For this sheet I ran r2SCAN calculations in VASP 6.6.1 on 13 crystals that contain tantalum. The table gives the resulting densities of states near the Fermi level. Before these calculations, I relaxed the crystal structures with PBE. The mean atomic mass is not a result of my calculations. It follows directly from the formula.

```
crystal,mean atomic mass (u),DOS within 0.2 eV of the Fermi level (states/eV per atom)
HfTaW (Imma),181.1,1.103
Hf2Ta (P-3m1),179.3,1.198
MgTaHg6 (P-6m2),176.1,0.424
TiTaRe2 (Heusler),150.3,0.507
Ta2Ni (I4/mcm),140.2,0.884
TaW4CN4 (P-6m2),98.4,0.367
HfTaWC3 (I4mm),96.6,0.326
TaNbC (P3m1),95.3,0.245
TiTaN (Cmmm),80.9,0.524
TaWSi4 (C2/m),79.5,0.226
TaNbN2 (Pmc2_1),75.5,0.275
TiTa2Si6 (C222),64.3,0.230
TaSi3C4 (P3m1),39.2,0.293
```

- The density of states near the Fermi level ranges from 0.226 states/eV per atom for TaWSi4 up to 1.198 states/eV per atom for Hf2Ta.
- Crystals with a higher density of states near the Fermi level mostly have a higher mean atomic mass as well.
- Not every pair follows this. For TiTaN the density of states near the Fermi level is 0.524 states/eV per atom and for TaW4CN4 it is 0.367 states/eV per atom, so TiTaN has the higher density of states near the Fermi level, yet the mean atomic mass of TiTaN, 80.9 u, is lower than that of TaW4CN4, 98.4 u.
- The mean density of states near the Fermi level is 0.876 states/eV per atom among the 3 crystals that contain hafnium and 0.398 states/eV per atom among the others.